# Results for crystals that contain cobalt: densities of states near the Fermi level

With WC in FLEUR MaX-R8.1, the densities of states near the Fermi level were calculated for 13 crystals that contain cobalt, and the table collects the results. All structures used here had previously been relaxed with PBE. Only the mean atomic mass is taken directly from the formula.

```
crystal     structure  mean atomic mass (u)  DOS within 0.2 eV of the Fermi level (states/eV per atom)
Al3Co2Rh        P-3m1                 50.29                                                       0.40
Ti6CoCu         P-6m2                 51.21                                                       1.39
V6CoCu          P-6m2                 53.52                                                       1.54
CoRuSi2        P4/mmm                 54.04                                                       0.43
CoCu          WC type                 61.24                                                       1.02
GaCo        CsCl type                 64.33                                                       0.63
CoNi2PtB2        Fmm2                 65.50                                                       0.64
CoCuGe2        Pmn2_1                 66.93                                                       0.46
TiCoPt2Si4         Pm                 76.16                                                       0.39
Co2PdPtSi2      P-4m2                 79.26                                                       0.51
TaCo6W          P-6m2                 89.80                                                       0.99
YVCoAu           Amm2                 98.94                                                       0.71
CoPdPt           P3m1                120.14                                                       1.11
```

- The density of states near the Fermi level ranges from 0.39 states/eV per atom for TiCoPt2Si4 to 1.54 states/eV per atom for V6CoCu.
- No evident pattern links the mean atomic mass to the density of states near the Fermi level among these crystals.
- Among the crystals, 4 contain copper. Their mean density of states near the Fermi level is 1.10 states/eV per atom, that of the others 0.65 states/eV per atom.